### Computed minimum direct gap and mean nearest-neighbour distance of crystals that contain arsenic

For 13 crystals that contain arsenic, the minimum direct gap and mean nearest-neighbour distance given here come from PBEsol calculations run in VASP. The mean atomic mass needs no calculation of the crystal and is derived from the formula alone.

| crystal | structure | minimum direct gap (eV) | mean nearest-neighbour distance (Å) | mean atomic mass (u) |
|---|---|---|---|---|
| AlGa3Sb2As2 | Cm | 0.150 | 2.506 | 79 |
| K2NaAs | P6_3/mmc | 0.205 | 3.254 | 44 |
| CuAsSe2 | I-42d | 0.424 | 2.443 | 74 |
| Al2Ga2InAs5 | Imm2 | 0.645 | 2.477 | 68 |
| Al2In3As2P3 | Imm2 | 0.918 | 2.469 | 64 |
| K3Ag3As2 | R-3m | 1.053 | 2.874 | 74 |
| AgAsS2 | R-3 | 1.211 | 2.339 | 62 |
| K3Li3AsP | R3m | 1.224 | 2.772 | 31 |
| Ga3AsP2 | I-4m2 | 1.275 | 2.376 | 58 |
| RuAsS | P2_1/c | 1.309 | 2.326 | 69 |
| IrAsSe | P2_13 | 1.771 | 2.453 | 115 |
| SrBiAsO6 | P312 | 1.802 | 1.968 | 52 |
| MgVAsO6 | Cm | 2.231 | 1.740 | 27 |

The mean nearest-neighbour distance ranges from 1.740 Å for MgVAsO6 to 3.254 Å for K2NaAs. A larger minimum direct gap generally goes with a smaller mean nearest-neighbour distance across these crystals. Compare K3Li3AsP with CuAsSe2: the minimum direct gap is 1.224 eV against 0.424 eV, while the mean nearest-neighbour distance is 2.772 Å against 2.443 Å, so the mean nearest-neighbour distance of K3Li3AsP is larger despite its larger minimum direct gap.